Point defects in crystals that contain mercury: calculated distance to the site's neighbours and change in volume per atom

The table lists the distance to the site's neighbours and change in volume per atom of 9 point defects in crystals that contain mercury, as calculated with PBE+D3(BJ) in Quantum ESPRESSO.

```
crystal      crystal structure                      defect  mean distance to neighbours (Å)  change in volume (%)
Hg3TeS2                     C2  Br-doped, cell of 24 atoms                           2.8233                 1.050
HgO                       Pnma   N-doped, cell of 32 atoms                           2.0463                 0.164
Cd2Hg2I5Cl3               Pmm2  Al-doped, cell of 24 atoms                           2.5560                -0.050
HgIBr                    P-4m2                    12.5% Te                           2.7192                -0.079
HgTe               zinc blende                      25% Sb                           2.7495                -1.543
Hg3SeS2                     C2   P-doped, cell of 24 atoms                           2.4253                -1.932
Cd2HgTe2Se                P3m1                      25% As                           2.6172                -4.087
CdHgI4                   P-4m2                      25% Te                           2.8203                -5.834
Hg4TeSe2S                 Amm2                      25% Cu                           2.4545                -9.337
```

The values show no evident connection between the change in volume per atom and the distance to the site's neighbours. The largest distance to the site's neighbours in the table is found for Br-doped Hg3TeS2 (2.8233 Å), the smallest for N-doped HgO (2.0463 Å).